Density, volume per atom and density of states near the Fermi level of crystals of space group I4/mmm

Below are 14 crystals of space group I4/mmm. For each, the table gives density, volume per atom and density of states near the Fermi level, calculated with r2SCAN in VASP 6.6.1.

```
crystal   density (g/cm³)  volume per atom (Å³)  DOS within 0.2 eV of the Fermi level (states/eV per atom)
AlPt2                15.8                  14.6                                                      0.353
Nb3Au2               12.6                  17.7                                                      0.650
ThPd2Ge2             10.3                  18.9                                                      0.416
LaAu2Si2             10.0                  19.6                                                      0.263
CoNi3                 9.2                  10.6                                                      0.996
ThTc2Si2              9.0                  17.8                                                      0.866
Nb2Cu3                8.7                  14.3                                                      0.610
Nd2NiO4               7.6                  12.9                                                      1.352
AlCu2                 6.9                  12.3                                                      0.216
La2Sb                 6.7                  33.0                                                      1.250
SrNi2As2              6.5                  18.1                                                      0.607
Al3Fe2                5.3                  12.1                                                      0.853
Li3Ag                 3.2                  16.7                                                      0.342
Sc2Si2B               2.8                  18.7                                                      0.471
```

Density of states near the Fermi level and volume per atom do not follow each other in any clear way in this set. Group the crystals by whether they contain aluminium. There are 3 that do, with a mean volume per atom of 13.0 Å³. The others have a mean of 18.0 Å³.